Minimum direct gaps of crystals that contain nitrogen

The table lists the minimum direct gaps of 14 crystals that contain nitrogen, calculated with DD-RSH-CAM in VASP 6.6.1. The structures were relaxed beforehand with r2SCAN. Mean atomic masses are taken from the formula and were not calculated.

| crystal | structure | minimum direct gap (eV) | mean atomic mass (u) |
|---|---|---|---|
| Ge2PN3 | P2_1 | 2.46 | 36.38 |
| Li2TiN2 | P-3m1 | 2.91 | 17.95 |
| Si2GeSn3N8 | Cm | 2.72 | 42.64 |
| MgHfN2 | I4_1/amd | 1.90 | 57.70 |
| MgScNO | P4/mmm | 2.35 | 24.82 |
| BaHfN2O8 | P-3m1 | 7.13 | 39.32 |
| Si2PN3 | P2_1 | 3.64 | 21.53 |
| Al2GaInN4 | Amm2 | 3.29 | 36.82 |
| Si3N4 | P6_3/m | 7.24 | 20.04 |
| Mg2AsN3 | Cmc2_1 | 5.04 | 27.59 |
| SrCa2N2 | P-3m1 | 3.15 | 39.16 |
| GaAl3N4 | R-3m | 6.22 | 25.84 |
| Mg2SbN3 | Cmc2_1 | 3.30 | 35.40 |
| Li2HfN2 | P-3m1 | 4.14 | 44.08 |

The minimum direct gap is largest for Si3N4 (7.24 eV) and smallest for MgHfN2 (1.90 eV). Minimum direct gap and mean atomic mass show no clear relation in this table. For BaHfN2O8 and Si3N4, the minimum direct gap is close (7.13 eV, 7.24 eV), while the mean atomic mass is not (39.32 u, 20.04 u).